Each row holds one of 15 point defects in crystals that contain manganese. The columns give the outward shift of the neighbours and maximum shift of a host atom, calculated with PET-OMat-S in UPET 0.3.1.

| crystal | crystal structure | defect | mean outward shift of neighbours (Å) | max. shift of a host atom (Å) |
|---|---|---|---|---|
| Mn2Co2N | Cmmm | Mn vacancy, cell of 24 atoms | 0.06 | 0.077 |
| MnCoF4 | Cmm2 | Mn-on-Co antisite, cell of 24 atoms | 0.06 | 0.060 |
| LiMnPd2 | Heusler | Mn-on-Pd antisite, cell of 32 atoms | 0.07 | 0.072 |
| Sc2MnSe4 | spinel | Sc vacancy, cell of 27 atoms | 0.07 | 0.118 |
| Mn2NiO3 | P-3m1 | Mn-on-Ni antisite, cell of 48 atoms | 0.05 | 0.056 |
| Nb2MnCoSb2 | R3m | Mn-on-Co antisite, cell of 24 atoms | -0.02 | 0.040 |
| Ta2V3Mn | R-3m | Mn-on-Ta antisite, cell of 24 atoms | -0.01 | 0.024 |
| LaMnSi2 | Cmcm | Si vacancy (3-fold site), cell of 31 atoms | 0.02 | 0.080 |
| TiMnO3 | R-3 | Mn vacancy, cell of 39 atoms | 0.14 | 0.293 |
| MnGa2S4 | I-4 | Ga vacancy (site 1 of 2), cell of 34 atoms | 0.05 | 0.145 |
| MnPtSb | half-Heusler | Sb-on-Mn antisite, cell of 24 atoms | 0.03 | 0.092 |
| MnAl2O4 | spinel | Mn vacancy, cell of 55 atoms | 0.06 | 0.061 |
| MnInNi2 | Heusler | Ni vacancy, cell of 31 atoms | -0.07 | 0.140 |
| Mn3Si | Fm-3m | Si-on-Mn antisite (next to 8 Mn), cell of 32 atoms | -0.01 | 0.024 |
| Cs2MnTe2 | Ibam | Te vacancy, cell of 29 atoms | -0.06 | 0.303 |

These data show no clear dependence of the maximum shift of a host atom on the outward shift of the neighbours.